Calculated formation energies of crystals that contain hafnium

For 9 crystals that contain hafnium, we calculated the formation energies using PBEsol as implemented in Quantum ESPRESSO, and the results are collected here. The mean atomic mass is not a calculated result but follows directly from the formula.

| crystal | structure | formation energy (eV/atom) | mean atomic mass (u) |
|---|---|---|---|
| HfV3O8 | P-4m2 | −2.5316 | 38 |
| HfSiO4 | P2 | −3.0880 | 45 |
| Zr2HfNbO8 | C222 | −3.2446 | 48 |
| ZrHfTi2Nb2N6 | P3m1 | −1.6992 | 53 |
| Hf2Nb3CN4 | Cm | −1.3909 | 70 |
| Zr2Hf3N5 | C2/m | −1.9684 | 79 |
| Hf2GeO3 | P-6m2 | −2.0635 | 80 |
| Hf2Ga | I4/mcm | −0.4410 | 142 |
| HfIrSb | half-Heusler | −0.9105 | 164 |

The formation energy and the mean atomic mass broadly rise together: where the formation energy is higher, the mean atomic mass is mostly higher. For HfV3O8 and Zr2HfNbO8 the pattern is reversed: HfV3O8 leads in formation energy (−2.5316 eV/atom against −3.2446 eV/atom), yet its mean atomic mass is lower (38 u against 48 u).

Likewise, ZrHfTi2Nb2N6 combines a higher formation energy than Hf2GeO3 (−1.6992 eV/atom compared with −2.0635 eV/atom) with a mean atomic mass that is lower (53 u compared with 80 u). On average, the formation energy is −2.7319 eV/atom for the 4 crystals that contain oxygen and −1.2820 eV/atom for the others.